Calculated change in volume per atom, maximum gap near the Fermi level, maximum atomic spin moment and distance to the site's neighbours for point defects in crystals that contain oxygen

Using the unnamed code with r2SCAN, we calculated the change in volume per atom, maximum gap near the Fermi level, maximum atomic spin moment and distance to the site's neighbours of 10 point defects in crystals that contain oxygen. The table summarises these values.

\begin{tabular}{lrrrrrr}
\hline
crystal & crystal structure & defect & change in volume (\%) & max. gap near the Fermi level (eV) & max. spin moment of an atom (μB) & mean distance to neighbours (Å) \\
\hline
MgO2 & Pa-3 & Lu-doped, cell of 48 atoms & 2.498 & 3.25 & 0.08 & 2.20 \\
ZrSiO4 & I4\_1/amd & Ga-doped, cell of 36 atoms & 1.973 & 5.03 & 0.09 & 1.79 \\
Y2O3 & P-3m1 & Ba-doped, cell of 45 atoms & 2.667 & 4.63 & 0.14 & 2.63 \\
SnO2 & I4\_1/amd & P-doped, cell of 30 atoms & 3.976 & 1.25 & 0.46 & 2.43 \\
MgO & rock salt & 6.25\% Au & 3.742 & 1.77 & 0.50 & 2.27 \\
Sc2AlGaO6 & Cm & N-doped, cell of 40 atoms & 0.580 & 1.89 & 0.55 & 2.07 \\
HfTiPb2O6 & I4mm & Cu-doped, cell of 40 atoms & -0.218 & 1.50 & 0.61 & 2.44 \\
Al2Ga2GeO8 & C2/m & N-doped, cell of 26 atoms & 0.931 & 2.07 & 0.64 & 1.92 \\
SrRuP2O8 & C2/m & Ge-doped, cell of 36 atoms & 1.344 & 0.77 & 1.42 & 1.75 \\
SiO2 & P4\_12\_12 & 25\% Fe & -1.273 & 2.47 & 3.10 & 1.77 \\
\hline
\end{tabular}

There is a general tendency for the maximum atomic spin moment to be smaller in crystals whose change in volume per atom is larger. An exception appears with P-doped SnO2 and Lu-doped MgO2. The maximum atomic spin moment of P-doped SnO2 is larger (0.46 μB, against 0.08 μB for Lu-doped MgO2), even though P-doped SnO2 has the larger change in volume per atom (3.976 %, against 2.498 %).